Formation energy, lattice parameter b and lattice parameter a of selected crystals of space group Immm that contain gallium

The formation energy, lattice parameter b and lattice parameter a of 7 crystals of space group Immm that contain gallium were calculated with r2SCAN, using the unnamed plane-wave code, and are collected in the table.

| crystal | formation energy (eV/atom) | b (Å) | a (Å) |
|---|---|---|---|
| Ga3RuC4 | 0.743 | 4.11 | 3.07 |
| Y3Ga8 | −0.630 | 4.21 | 4.15 |
| Ga8Cd3 | 0.114 | 4.22 | 4.02 |
| Ca3Ga8 | −0.518 | 4.29 | 4.27 |
| Ga8Pb3 | 0.061 | 4.39 | 4.29 |
| Sc4GaN5 | −1.758 | 4.48 | 3.14 |
| YGa2N3 | −0.663 | 4.68 | 3.12 |

Ga3RuC4 has the highest formation energy in the table (0.743 eV/atom) and Sc4GaN5 the lowest (−1.758 eV/atom). The lattice parameter b tends to fall as the formation energy rises. Compare Ga8Pb3 with Y3Ga8: the formation energy is 0.061 eV/atom and −0.630 eV/atom respectively, so Ga8Pb3 has the higher formation energy, yet its lattice parameter b is larger (4.39 Å against 4.21 Å).